For 9 single layers that contain chlorine, ionisation energy, electron affinity and minimum direct gap were computed at the PBEsol level using SIESTA 5.4.2 and are summarized in the table.

| crystal | ionisation energy (eV) | electron affinity (eV) | minimum direct gap (eV) |
|---|---|---|---|
| YCl3 | 8.141 | 3.218 | 4.9 |
| Mg2Br3Cl | 7.319 | 2.145 | 5.2 |
| Cd2Br3Cl | 7.216 | 3.626 | 3.6 |
| BiClO | 7.545 | 4.969 | 3.2 |
| Zn2Br3Cl | 6.970 | 3.231 | 3.8 |
| LiAlCl4 | 7.506 | 2.938 | 4.7 |
| CaHgCl4 | 7.793 | 4.793 | 3.0 |
| CaZnCl4 | 8.038 | 3.587 | 4.6 |
| CaCdCl4 | 8.119 | 3.816 | 4.4 |

The data show a general trend of electron affinity falling with increasing minimum direct gap. Compared with LiAlCl4, YCl3 has a larger minimum direct gap (4.9 eV against 4.7 eV), while its electron affinity is larger (3.218 eV against 2.938 eV).